## Calculated surface energy, mean nearest-neighbour distance, minimum direct gap and ionisation energy for films that contain indium

Below are the surface energy, mean nearest-neighbour distance, minimum direct gap and ionisation energy for 8 films that contain indium. All values are my own calculations, done with PBEsol in VASP 6.6.1.

| crystal | crystal structure | film | surface energy (J/m²) | mean nearest-neighbour distance (Å) | minimum direct gap (eV) | ionisation energy (eV) |
|---|---|---|---|---|---|---|
| LiInSe2(110) | I-42d | 8.4 Å | 0.4 | 2.5071 | 1.85 | 6.0 |
| Al3InN4(11-20) | P3m1 | 6.4 Å | 1.8 | 1.8610 | 1.50 | 5.5 |
| AlIn4P5(11-20) | R3m | 8.2 Å | 0.7 | 2.4676 | 1.48 | 5.4 |
| GaIn3P4(010) | Cm | 10.2 Å | 0.6 | 2.4362 | 1.40 | 5.3 |
| In2AsN(11-20) | P3m1 | 3.9 Å | 0.3 | 2.1837 | 1.40 | 5.2 |
| InP(10-10) | wurtzite | 10.8 Å | 0.6 | 2.5061 | 1.03 | 5.2 |
| In5Sb3As2(11-20) | R3m | 9.0 Å | 0.4 | 2.7188 | 0.76 | 4.7 |
| AlInBSb3(010) | Cm | 8.3 Å | 0.5 | 2.4216 | 0.25 | 4.7 |

Of all entries, LiInSe2(110) comes out with the largest minimum direct gap (1.85 eV). The smallest minimum direct gap is that of AlInBSb3(010), at 0.25 eV. As a rule in this table, a larger minimum direct gap goes together with a higher ionisation energy.